### Mean nearest-neighbour distance, density and density of states near the Fermi level calculated for crystals that contain nickel

Unnamed-code calculations at the r2SCAN level were carried out for 10 crystals that contain nickel, and the resulting mean nearest-neighbour distance, density and density of states near the Fermi level are tabulated below.

\begin{tabular}{lrrr}
\hline
crystal & mean nearest-neighbour distance (Å) & density (g/cm³) & DOS within 0.2 eV of the Fermi level (states/eV per atom) \\
\hline
MnNi4Pd2Pt (P4mm) & 2.56 & 11.332 & 0.958 \\
Ni3As (P6\_3/mmc) & 2.50 & 9.297 & 0.838 \\
Ba3Ni (Cmmm) & 3.07 & 3.961 & 0.777 \\
LaZnNiSi (Cmmm) & 2.54 & 6.409 & 0.721 \\
SrNi2Ge2 (I4/mmm) & 2.54 & 6.524 & 0.587 \\
Ni2B (I4/mcm) & 2.11 & 8.322 & 0.581 \\
Ni3Si (Cu3Au type) & 2.45 & 8.154 & 0.548 \\
ZnNi2Si (Heusler) & 2.44 & 7.870 & 0.413 \\
Al4Ni3Cu (Cmmm) & 2.49 & 6.013 & 0.307 \\
NiRu2Si6 (Immm) & 2.33 & 5.663 & 0.301 \\
\hline
\end{tabular}

Among the crystals listed, Ba3Ni has the largest mean nearest-neighbour distance, at 3.07 Å, and Ni2B the smallest, at 2.11 Å. Crystals with a larger mean nearest-neighbour distance tend to have a higher density of states near the Fermi level as well. Against this trend, the density of states near the Fermi level of Al4Ni3Cu (0.307 states/eV per atom) is lower than that of Ni2B (0.581 states/eV per atom), even though the mean nearest-neighbour distance of Al4Ni3Cu (2.49 Å) is larger than that of Ni2B (2.11 Å).